Crystals that contain nickel: density, formation energy and mean nearest-neighbour distance

For 13 crystals that contain nickel, the table gives the density, formation energy and mean nearest-neighbour distance. These are calculated values, obtained with MACE-MPA-0 in MACE. The mean atomic mass is not a calculated result. It follows directly from the chemical formula.

```
crystal          structure  density (g/cm³)  formation energy (eV/atom)  mean nearest-neighbour distance (Å)  mean atomic mass (u)
Fe2Co3Ni3            P-4m2              8.6                      -0.038                                2.505                  58.1
Zn3In2Ni3             Pmm2              8.5                      -0.048                                2.557                  75.2
Zn2GaNiSb2           P-4m2              6.9                      -0.053                                2.630                  83.8
MnNi6Pt5            P4/mmm             14.5                      -0.091                                2.612                 115.2
Mn3Ni8Pt              C2/m              9.6                      -0.165                                2.530                  69.1
LuCo4Ni              P-6m2              9.6                      -0.171                                2.486                  78.2
ZnNiSb        half-Heusler              7.7                      -0.231                                2.585                  81.9
Ni5Si3Ge2             C2/m              6.7                      -0.283                                2.343                  52.3
NiPd3Si4                R3              7.6                      -0.390                                2.427                  61.3
In2NiS4             spinel              4.8                      -0.392                                2.366                  59.5
VNi2Pd3SiGe2            Pm              8.8                      -0.404                                2.414                  73.4
Al3NiCuPt             Amm2              8.1                      -0.505                                2.518                  66.4
NiPtSi2             Pmn2_1              9.3                      -0.581                                2.367                  77.5
```

There is a general tendency for a higher mean atomic mass to go with a larger mean nearest-neighbour distance. Do not expect it to hold for every pair. A case that breaks the pattern is NiPtSi2. Its mean atomic mass of 77.5 u is higher than the 58.1 u of Fe2Co3Ni3, and yet its mean nearest-neighbour distance, at 2.367 Å, is smaller than the 2.505 Å of Fe2Co3Ni3. Likewise, LuCo4Ni has a higher mean atomic mass than Mn3Ni8Pt (78.2 u and 69.1 u), while its mean nearest-neighbour distance of 2.486 Å is smaller than the 2.530 Å found for Mn3Ni8Pt. The mean nearest-neighbour distance spans a range from 2.343 Å for Ni5Si3Ge2 up to 2.630 Å for Zn2GaNiSb2, which mark the smallest and largest values in the set.